The shear modulus and mean nearest-neighbour distance listed here for 16 crystals that contain platinum are calculated values. We obtained them with MACE-MPA-0+D3(BJ) in MACE.

```
crystal     structure  shear modulus (GPa)  mean nearest-neighbour distance (Å)
K2PtI4         P4/mmm                  6.8                               2.9228
K2PtI2Br2        Cmmm                  7.5                               2.7703
HfPtSe4          P2/m                 17.6                               2.5796
TiPtS4           P2/m                 20.9                               2.4062
TiPtSe2S2        P2/m                 20.9                               2.4465
ZrPtSe2S2          Pm                 21.3                               2.4840
ZrPtS4           P2/m                 21.5                               2.4549
HfPtSe3S           Pm                 22.1                               2.5024
PtSnS4          P-3m1                 22.4                               2.4834
HfPtS4           P2/m                 23.0                               2.4438
HfPtSnS6           Cm                 25.1                               2.4669
PtSnSe2S2        P2/m                 25.8                               2.4789
PtSnS4           P2/m                 28.5                               2.4349
Ca2PtO4          Pbam                 54.8                               2.1325
NiPtRu2Ge4         Pm                 69.5                               2.4329
Ca2TiPtO6        C2/m                 83.0                               2.0616
```

The shear modulus and the mean nearest-neighbour distance mostly move in opposite directions: a higher shear modulus usually comes with a smaller mean nearest-neighbour distance. PtSnSe2S2 and TiPtS4 go against this tendency. PtSnSe2S2 has the higher shear modulus of the two (25.8 GPa against 20.9 GPa), yet its mean nearest-neighbour distance (2.4789 Å) is larger than that of TiPtS4 (2.4062 Å). PtSnS4 (P-3m1) and TiPtSe2S2 also go against the tendency. The shear modulus of PtSnS4 (P-3m1) is 22.4 GPa and that of TiPtSe2S2 is 20.9 GPa, while their mean nearest-neighbour distances are 2.4834 Å and 2.4465 Å, so the mean nearest-neighbour distance of PtSnS4 (P-3m1) is larger. Ca2TiPtO6 has the highest shear modulus in the table, at 83.0 GPa. The lowest shear modulus belongs to K2PtI4, at 6.8 GPa.

Calculations of this kind do not tell us whether all of these crystals can actually be made. Some of them exist only on paper.